Computed lattice parameters a of crystals of space group P4/mmm that contain fluorine

For 11 crystals of space group P4/mmm that contain fluorine, the lattice parameters a given here come from CHGNet 0.3.0 calculations run in the chgnet package. The mean atomic mass needs no calculation of the crystal and is derived from the formula alone.

```
crystal   mean atomic mass (u)   a (Å)
MgMnF4                   25.87  3.6142
VO2F                     25.48  3.6488
MnZnF4                   32.72  3.6566
SbO2F                    43.19  3.8461
CoSnPF                   56.90  3.8772
TaO2F                    57.99  3.8897
NiSnPF                   56.84  3.9008
NbO2F                    35.98  3.9111
CuSnPF                   58.06  3.9933
ZnSnPF                   58.52  4.0216
Hf2SeSF4                 68.00  4.1972
```

The lattice parameter a of Hf2SeSF4, 4.1972 Å, is the largest lattice parameter a listed, while that of MgMnF4, 3.6142 Å, is the smallest lattice parameter a. Where the mean atomic mass is higher, the lattice parameter a is mostly larger too. Compare CoSnPF with NbO2F: the mean atomic mass is 56.90 u against 35.98 u, while the lattice parameter a is 3.8772 Å against 3.9111 Å, so the lattice parameter a of CoSnPF is smaller despite its higher mean atomic mass. The series VO2F 3.6488 Å, NbO2F 3.9111 Å, TaO2F 3.8897 Å replaces one element by the next in its group, but the lattice parameter a shows no steady direction.